# A comparison of surface energy, net spin moment per atom and density of states near the Fermi level for films with (110) faces

For this report, the surface energy, net spin moment per atom and density of states near the Fermi level of 7 films with (110) faces were calculated with PBE using GPAW, and the results are collected in the following table.

```
crystal       crystal structure    film  surface energy (J/m²)  net moment per atom (μB)  DOS within 0.2 eV of the Fermi level (states/eV per atom)
ZrTiCu2(110)             P4/mmm   6.7 Å                  1.675                     0.239                                                      1.335
MnGa(110)                P4/mmm  13.4 Å                  1.411                     1.368                                                      0.621
Fe(110)                     fcc   9.9 Å                  2.476                     1.995                                                      1.334
Co(110)                     fcc  11.2 Å                  3.161                     1.681                                                      1.208
NiPd(110)                P4/mmm  11.5 Å                  1.707                     0.546                                                      1.650
VAu4(110)                  I4/m  13.8 Å                  1.024                     0.479                                                      0.945
MnNi(110)             CsCl type   6.2 Å                  1.777                     2.200                                                      0.724
```

There is a tendency in the table for a higher surface energy to go together with a larger net spin moment per atom, even if not every crystal fits it. An example that breaks the trend is Co(110), whose surface energy of 3.161 J/m² is higher than the 1.777 J/m² of MnNi(110), but whose net spin moment per atom of 1.681 μB is smaller than the 2.200 μB of MnNi(110).